Transverse speed of sound, maximum zone-centre phonon frequency without LO shift and Poisson's ratio calculated for crystals of four elements

Calculated values of transverse speed of sound, maximum zone-centre phonon frequency without LO shift and Poisson's ratio are given below for 8 crystals of four elements. All were obtained with PET-OMat-S using UPET 0.3.1.

```
crystal             transverse speed of sound (km/s)  max. phonon at Γ, no LO shift (cm⁻¹)  Poisson's ratio
LaInRh2Bi (I4mm)                               1.360                                   210           0.3978
GaInAsN (Pmm2)                                 2.179                                   424           0.3438
Hf2VNiSi4 (Pm)                                 2.634                                   459           0.3167
Li2MgSiS4 (Pmn2_1)                             2.998                                   518           0.3121
Mg2Zn5Te6S (R3m)                               1.921                                   293           0.3120
TiNbAsC (R3m)                                  3.379                                   585           0.3109
TaAlCoCu (P4mm)                                2.688                                   316           0.3070
CrW3CN3 (P3m1)                                 3.538                                   676           0.2836
```

The maximum zone-centre phonon frequency without LO shift is mostly higher where the transverse speed of sound is higher. An exception is formed by TaAlCoCu and GaInAsN: the transverse speed of sound of TaAlCoCu (2.688 km/s) is higher than that of GaInAsN (2.179 km/s), yet its maximum zone-centre phonon frequency without LO shift (316 cm⁻¹) is lower than that of GaInAsN (424 cm⁻¹). Among the crystals listed, CrW3CN3 has the highest maximum zone-centre phonon frequency without LO shift, at 676 cm⁻¹, and LaInRh2Bi the lowest, at 210 cm⁻¹.